## Results for crystals of space group P4_2/mnm: mean nearest-neighbour distance, formation energy and density

Calculations with MACE-MPA-0 in MACE 0.3.16 give the mean nearest-neighbour distance, formation energy and density listed below for 12 crystals of space group P4_2/mnm.

| crystal | mean nearest-neighbour distance (Å) | formation energy (eV/atom) | density (g/cm³) |
|---|---|---|---|
| Ga3Ir | 2.459 | -0.3688 | 9.23 |
| Ga3Fe | 2.362 | -0.2184 | 6.95 |
| LuNi4P2 | 2.346 | -0.8413 | 8.83 |
| CaBi2O6 | 2.177 | -1.4883 | 6.87 |
| MgBi2O6 | 2.109 | -1.4171 | 7.43 |
| MgSb2O6 | 2.010 | -1.9325 | 5.81 |
| AsO2 | 2.002 | -1.0331 | 5.25 |
| ZnO | 1.973 | -1.5421 | 5.18 |
| MgO | 1.969 | -2.7442 | 2.64 |
| AlN | 1.880 | -1.4245 | 3.06 |
| BeO | 1.623 | -2.8853 | 2.87 |
| Be3B2O6 | 1.548 | -2.4929 | 3.11 |

The density ranges from 2.64 g/cm³ for MgO to 9.23 g/cm³ for Ga3Ir. Crystals with a larger mean nearest-neighbour distance tend to have a higher density as well. One exception concerns MgO and Be3B2O6. The mean nearest-neighbour distance is larger for MgO (1.969 Å) than for Be3B2O6 (1.548 Å), while the density of MgO, at 2.64 g/cm³, is lower than that of Be3B2O6, at 3.11 g/cm³. Separating the 8 crystals that contain oxygen from the rest gives a mean density of 4.89 g/cm³ for the former and 7.02 g/cm³ for the latter.